Band gap and ionisation energy of films with (010) faces that contain nitrogen

Using Quantum ESPRESSO 7.5 with PBEsol, we calculated the band gap and ionisation energy of 10 films with (010) faces that contain nitrogen. The table summarises these values.

| crystal | crystal structure | film | band gap (eV) | ionisation energy (eV) |
|---|---|---|---|---|
| ZnSiN2(010) | Pna2_1 | 6.2 Å | 2.41 | 6.119 |
| Ga3AlN4(010) | Cm | 6.3 Å | 2.06 | 5.938 |
| Al2GaInN4(010) | Cm | 6.5 Å | 1.61 | 5.636 |
| ScGaN2(010) | Pmc2_1 | 5.9 Å | 1.61 | 3.831 |
| AlB3PN3(010) | Cm | 7.0 Å | 0.87 | 5.085 |
| ScAlIn2N4(010) | – | 9 Å, Al at the surface | 0.81 | 4.812 |
| TaNO(010) | P2_1/c | 5.0 Å | 0.67 | 3.256 |
| Y2Sc2InN5(010) | Immm | 7.0 Å | 0.66 | 3.717 |
| Al3Ga2P4N(010) | Cm | 5.6 Å | 0.63 | 5.536 |
| Sc4AlInN6(010) | C2/m | 14.1 Å | 0.52 | 3.460 |

Crystals with a higher ionisation energy mostly have a larger band gap as well, although this is a tendency rather than a strict rule. Not every pair follows this. Although Al3Ga2P4N(010) has a higher ionisation energy than ScGaN2(010) (5.536 eV against 3.831 eV), its band gap is smaller (0.63 eV against 1.61 eV).